## Density, formation energy and volume per atom of crystals that contain lead

The density, formation energy and volume per atom of 8 crystals that contain lead are given below. Each value is a calculated result. The calculations used PBE+D3(BJ) in CP2K 2026.2.

| crystal | density (g/cm³) | formation energy (eV/atom) | volume per atom (Å³) |
|---|---|---|---|
| CdPbTeSe (Amm2) | 7.495 | -0.35 | 29.15 |
| AuPb4 (Ccce) | 11.746 | 0.00 | 29.00 |
| AgPb4 (Ccce) | 10.742 | 0.08 | 28.96 |
| SnPbTeO2 (I4mm) | 8.087 | -0.87 | 19.94 |
| PbCO4 (I4_1md) | 4.904 | -0.81 | 15.98 |
| Sr2SnPbO6 (C2/m) | 6.853 | -2.02 | 14.47 |
| BaSn2PbO6 (Pmm2) | 7.821 | -1.78 | 14.39 |
| Ca2SnPbO6 (C2/m) | 6.123 | -2.02 | 13.61 |

The formation energy mostly grows with the volume per atom. A few crystals may break this pattern. Compare CdPbTeSe with AgPb4. The volume per atom is larger for CdPbTeSe, at 29.15 Å³ against 28.96 Å³. The formation energy of CdPbTeSe, -0.35 eV/atom, is nevertheless lower than that of AgPb4, 0.08 eV/atom. Consider the 5 crystals that contain oxygen. On average their formation energy is -1.50 eV/atom. The other crystals average -0.09 eV/atom.